Results on density of states near the Fermi level and net spin moment per atom for films that contain cobalt

For 10 films that contain cobalt, the density of states near the Fermi level and net spin moment per atom have been calculated with PBE, using SIESTA. The results are collected in the table below. The structures used here were relaxed beforehand with PBEsol.

```
crystal        crystal structure    film  DOS within 0.2 eV of the Fermi level (states/eV per atom)  net moment per atom (μB)
Fe2CoO3(001)              I4/mmm  12.6 Å                                                      0.577                      1.83
FeCoNi(010)                 Imm2   3.5 Å                                                      1.533                      1.81
Co2Cu(001)                  P2/m  12.1 Å                                                      1.033                      1.13
Co3Cu2(001)                 C2/m   3.9 Å                                                      1.138                      1.02
CoNiPt(100)               P4/nmm   6.6 Å                                                      1.330                      0.99
Co3IrRu(110)                I4mm   7.4 Å                                                      1.396                      0.93
CoNiCu(010)                 Imm2   7.0 Å                                                      1.181                      0.78
Co2B(101)                 I4/mcm   4.8 Å                                                      1.244                      0.70
AlCo(10-10)                 R-3m   3.9 Å                                                      1.036                      0.44
FeCo2WP2(100)             Pmn2_1   5.4 Å                                                      0.923                      0.16
```

No clear relation between density of states near the Fermi level and net spin moment per atom is apparent in this table. Although the density of states near the Fermi level of Co2Cu(001) (1.033 states/eV per atom) is close to that of AlCo(10-10) (1.036 states/eV per atom), their net spin moments per atom differ markedly, at 1.13 μB and 0.44 μB.